### Minimum direct gap, electron affinity and ionisation energy of selected sheets that contain cadmium

The table lists the minimum direct gap, electron affinity and ionisation energy of 6 sheets that contain cadmium, calculated with LDA in VASP 6.6.1. The crystal structures had previously been relaxed with PBE+D3(BJ).

```
crystal           form  minimum direct gap (eV)  electron affinity (eV)  ionisation energy (eV)
CdBiClO2  single layer                    3.084                   4.075                   7.139
ZnCdP2S6  single layer                    2.400                   4.263                   6.311
CdGeI4        3 layers                    2.201                   4.321                   6.042
MgCdCl4       5 layers                    3.671                   4.322                   7.994
CaCdBr4       2 layers                    3.049                   4.519                   7.530
CdCl2         2 layers                    3.459                   4.694                   8.153
```

The extremes of minimum direct gap are MgCdCl4 with 3.671 eV and CdGeI4 with 2.201 eV. Where the minimum direct gap is larger, the ionisation energy is mostly higher too. Compare CdBiClO2 with CaCdBr4: the minimum direct gap is 3.084 eV and 3.049 eV respectively, so CdBiClO2 has the larger minimum direct gap, yet its ionisation energy is lower (7.139 eV against 7.530 eV).